# Debye temperature, bulk modulus, elastic constant C11 and Young's modulus in crystals that contain palladium

Below are 16 crystals that contain palladium. For each, the Debye temperature, bulk modulus, elastic constant C11 and Young's modulus are given. The values come from PET-OMAD-S calculations in UPET 0.3.1. Some of these crystals exist only as calculations. Whether all of them can be made is not shown here.

| crystal | structure | elastic Debye temperature (K) | bulk modulus (GPa) | C11 (GPa) | Young's modulus (GPa) |
|---|---|---|---|---|---|
| SrZnPdSi2 | I-4m2 | 375.3 | 89 | 147.7 | 129.30 |
| CaPd2Si2 | I4/mmm | 342.3 | 109 | 159.5 | 111.58 |
| Pd8Mo | I4/mmm | 334.7 | 207 | 317.5 | 192.98 |
| LiPd2Si | Heusler | 297.4 | 153 | 164.4 | 96.15 |
| Pd5Mo | P-62m | 336.8 | 224 | 326.7 | 195.20 |
| MgPdBi | half-Heusler | 202.5 | 75 | 105.5 | 66.37 |
| PdTe | NiAs type | 197.1 | 109 | 140.0 | 67.21 |
| PdPt3SiGe3 | I4mm | 259.7 | 162 | 251.4 | 128.33 |
| ScPdSb | half-Heusler | 298.2 | 101 | 145.9 | 115.58 |
| VPd | P4/mmm | 484.9 | 208 | 412.4 | 296.53 |
| Zr2Pd12Si3Ge | P-6 | 271.8 | 182 | 243.8 | 110.70 |
| Au3Pd | Cu3Au type | 182.7 | 172 | 198.8 | 94.32 |
| TiPd3 | Cu3Au type | 412.4 | 189 | 285.6 | 247.72 |
| InAu2Pd | P3m1 | 169.2 | 125 | 131.2 | 69.56 |
| ZnPdF6 | R-3 | 334.9 | 36 | 60.5 | 64.13 |
| CoPdO2 | R-3m | 503.4 | 224 | 325.8 | 229.46 |

In most cases a higher elastic constant C11 goes with a higher bulk modulus. This is a tendency, not a law. Not every pair fits. For SrZnPdSi2 the elastic constant C11 is 147.7 GPa and the bulk modulus is 89 GPa. For InAu2Pd they are 131.2 GPa and 125 GPa. The bulk modulus of SrZnPdSi2 is lower, although its elastic constant C11 is higher.